# Point defects in crystals that contain indium: maximum shift of a host atom and defect formation energy

The table below lists the maximum shift of a host atom and defect formation energy of 10 point defects in crystals that contain indium, calculated with PET-MAD-S 1.6 in UPET 0.3.1.

| crystal | crystal structure | defect | max. shift of a host atom (Å) | defect formation energy (eV) |
|---|---|---|---|---|
| In4As3P | Pmm2 | In interstitial, cell of 33 atoms | 0.24 | 2.2 |
| GaIn2As3 | P3m1 | Ga vacancy, cell of 23 atoms | 0.37 | 3.7 |
| In4AsP3 | Amm2 | As vacancy, cell of 31 atoms | 0.35 | 2.5 |
| Al2GaInO6 | R3 | Al-on-In antisite, cell of 40 atoms | 0.22 | -3.3 |
| Al3GaIn2N6 | Cm | F interstitial, cell of 37 atoms | 0.13 | -0.5 |
| AlIn7Sb2As6 | Pm | As vacancy (site 6 of 6), cell of 31 atoms | 0.75 | 2.6 |
| ScInN2 | I4_1/amd | In-on-Sc antisite, cell of 32 atoms | 0.04 | 4.6 |
| Hf4InN3 | P6_3/mmc | In-on-Hf antisite (6-fold site), cell of 48 atoms | 0.04 | 4.9 |
| Sc3In | P6_3/mmc | Sc interstitial, cell of 25 atoms | 0.72 | 3.6 |
| InP | I-4m2 | P interstitial, −1.5% biaxial strain in the (001) plane, cell of 33 atoms | 1.00 | 2.9 |

Knowing the defect formation energy of a crystal here tells you little about its maximum shift of a host atom. Among these crystals, the Al-on-In antisite in Al2GaInO6 has the lowest defect formation energy (-3.3 eV) and the In-on-Hf antisite in Hf4InN3 the highest (4.9 eV). The defect energies are for neutral defects, with atoms exchanged with the pure elements.